Here are formation energy, density and band gap for 13 crystals that contain bromine. Every value was calculated with r2SCAN+D3(BJ), using VASP.

```json
[
  {"crystal": "IrBr3", "structure": "C2/m", "formation energy (eV/atom)": -0.600, "density (g/cm³)": 6.80, "band gap (eV)": 1.7},
  {"crystal": "CsPbBr3", "structure": "cubic perovskite", "formation energy (eV/atom)": -1.652, "density (g/cm³)": 4.70, "band gap (eV)": 2.0},
  {"crystal": "NbBr4", "structure": "C2/m", "formation energy (eV/atom)": -1.279, "density (g/cm³)": 4.75, "band gap (eV)": 1.1},
  {"crystal": "BiBr3", "structure": "C2/m", "formation energy (eV/atom)": -1.034, "density (g/cm³)": 5.22, "band gap (eV)": 3.1},
  {"crystal": "Be2BrCl3", "structure": "Cm", "formation energy (eV/atom)": -1.564, "density (g/cm³)": 2.46, "band gap (eV)": 6.7},
  {"crystal": "HgBr", "structure": "wurtzite", "formation energy (eV/atom)": -0.232, "density (g/cm³)": 7.45, "band gap (eV)": 0.0},
  {"crystal": "Zn2PBr", "structure": "P3m1", "formation energy (eV/atom)": -0.521, "density (g/cm³)": 4.30, "band gap (eV)": 0.2},
  {"crystal": "PBr5", "structure": "P4/nmm", "formation energy (eV/atom)": -0.428, "density (g/cm³)": 3.74, "band gap (eV)": 0.0},
  {"crystal": "CsBr", "structure": "zinc blende", "formation energy (eV/atom)": -2.022, "density (g/cm³)": 2.65, "band gap (eV)": 4.6},
  {"crystal": "SnPbBr6", "structure": "P312", "formation energy (eV/atom)": -1.055, "density (g/cm³)": 4.65, "band gap (eV)": 1.8},
  {"crystal": "HfBr4", "structure": "P2/c", "formation energy (eV/atom)": -1.821, "density (g/cm³)": 5.16, "band gap (eV)": 3.5},
  {"crystal": "CsPbBrCl2", "structure": "P4/mmm", "formation energy (eV/atom)": -1.740, "density (g/cm³)": 4.32, "band gap (eV)": 2.1},
  {"crystal": "K2SeBr3Cl3", "structure": "R-3m", "formation energy (eV/atom)": -1.269, "density (g/cm³)": 3.23, "band gap (eV)": 2.2}
]
```

For CsBr the formation energy is -2.022 eV/atom, the lowest in the set, whereas HgBr reaches -0.232 eV/atom, the highest. In general, a larger band gap goes with a lower formation energy in this table. Not every crystal follows the trend. For BiBr3 the band gap is 3.1 eV, larger than the 2.0 eV of CsPbBr3, and still its formation energy (-1.034 eV/atom) is higher than that of CsPbBr3 (-1.652 eV/atom). The 3 crystals that contain caesium have a mean formation energy of -1.805 eV/atom, the others one of -0.980 eV/atom.